Crystals that contain zirconium: minimum direct gaps

For 15 crystals that contain zirconium, the table gives the minimum direct gaps. The calculations used HSE06@PBE as implemented in GPAW. Structural relaxation had been done with rev-vdW-DF2 before these calculations. Unlike the other columns, the mean atomic mass comes from the formula, not from the calculations.

| crystal | structure | minimum direct gap (eV) | mean atomic mass (u) |
|---|---|---|---|
| ZrPtSe3S | Pm | 1.2 | 92.5 |
| ZrSnSe2S2 | P3m1 | 1.6 | 72.0 |
| ZrHfPtSe6 | R3 | 1.6 | 104.3 |
| ZrSnSe4 | P-3m1 | 1.7 | 87.6 |
| ZrPtS4 | P2/m | 1.7 | 69.1 |
| ZrPtSnSe6 | R3 | 1.7 | 97.6 |
| Zr3Se5S | P3m1 | 1.9 | 77.8 |
| ZrPtSe2S2 | P3m1 | 2.0 | 84.7 |
| ZrPtS4 | P-3m1 | 2.0 | 69.1 |
| Zr3Hf2Se3S7 | P3m1 | 2.1 | 72.8 |
| ZrHfSe4 | P-3m1 | 2.1 | 97.6 |
| ZrSeS | P3m1 | 2.3 | 67.4 |
| ZrSnS4 | P-3m1 | 2.5 | 56.4 |
| ZrS2 | CdI2 type | 2.7 | 51.8 |
| ZrGeO3 | I4/m | 3.0 | 42.4 |

The minimum direct gap tends to fall as the mean atomic mass rises. ZrHfSe4 and ZrSnSe2S2 go against this tendency. The mean atomic mass of ZrHfSe4 is higher (97.6 u against 72.0 u), yet its minimum direct gap is larger (2.1 eV against 1.6 eV). The 10 crystals that contain selenium have a mean minimum direct gap of 1.8 eV. The others have a mean of 2.4 eV. The minimum direct gap ranges from 1.2 eV for ZrPtSe3S to 3.0 eV for ZrGeO3.